Calculations with r2SCAN in VASP provided the band gaps of 7 crystals of space group R3m, which are presented in the following table. The calculations were performed on structures that had been relaxed with PBE beforehand. The mean atomic mass given in the table is not a calculated quantity. It follows directly from the chemical formula.

| crystal | band gap (eV) | mean atomic mass (u) |
|---|---|---|
| Ga3B2Sb2P3 | 0.000 | 56.7 |
| Ni3Ag3Sn2 | 0.000 | 92.1 |
| Hg4Te3Se | 0.000 | 158.0 |
| Cd4Te3Se | 0.734 | 113.9 |
| Pb4TeSeS2 | 0.820 | 137.4 |
| Zn4Te3Se | 1.069 | 90.4 |
| Zr2Co2BiSb | 1.097 | 105.2 |

Moving down the group for the element that varies gives Zn4Te3Se 1.069 eV, Cd4Te3Se 0.734 eV, Hg4Te3Se 0.000 eV, with a decrease in band gap at every step. No clear relation between mean atomic mass and band gap is apparent in this table. Ni3Ag3Sn2 and Zn4Te3Se have nearly the same mean atomic mass (92.1 u and 90.4 u), yet their band gap values differ clearly, at 0.000 eV against 1.069 eV.